For 9 films with (100) faces, the band gap, electron affinity and ionisation energy were calculated with HSE06@PBE using GPAW, and the results are collected in the following table. Relaxed structures were taken from a prior step with r2SCAN.

<table>
<tr><th>crystal</th><th>crystal structure</th><th>film</th><th>band gap (eV)</th><th>electron affinity (eV)</th><th>ionisation energy (eV)</th></tr>
<tr><td>BaSrF4(100)</td><td>P4/nmm</td><td>4.2 Å</td><td>7.7</td><td>0.94</td><td>8.639</td></tr>
<tr><td>ZrSO(100)</td><td>P4/nmm</td><td>3.6 Å</td><td>3.3</td><td>3.72</td><td>7.018</td></tr>
<tr><td>Zn2CdSeS2(100)</td><td>I-4m2</td><td>4.0 Å</td><td>3.2</td><td>3.28</td><td>6.521</td></tr>
<tr><td>AlGa4P5(100)</td><td>Imm2</td><td>7.8 Å</td><td>2.0</td><td>3.89</td><td>5.900</td></tr>
<tr><td>ZnCd2Te3(100)</td><td>Imm2</td><td>4.5 Å</td><td>2.8</td><td>3.04</td><td>5.848</td></tr>
<tr><td>GaAlAs2(100)</td><td>Pmn2_1</td><td>8.1 Å</td><td>1.7</td><td>3.81</td><td>5.562</td></tr>
<tr><td>InCl(100)</td><td>Cmcm</td><td>8.6 Å</td><td>2.4</td><td>3.19</td><td>5.555</td></tr>
<tr><td>Al2B3As5(100)</td><td>C2</td><td>12.4 Å</td><td>1.4</td><td>3.47</td><td>4.898</td></tr>
<tr><td>BaTeS2(100)</td><td>P-42_1m</td><td>3.6 Å</td><td>1.8</td><td>3.08</td><td>4.863</td></tr>
</table>

Among these crystals, the highest ionisation energy belongs to BaSrF4(100) (8.639 eV) and the lowest ionisation energy to BaTeS2(100) (4.863 eV). Where the band gap is larger, the ionisation energy is mostly higher too. For ZnCd2Te3(100) and AlGa4P5(100) the tendency does not hold. With 2.8 eV, the band gap of ZnCd2Te3(100) is larger than the 2.0 eV of AlGa4P5(100), yet its ionisation energy, 5.848 eV, is lower than 5.900 eV.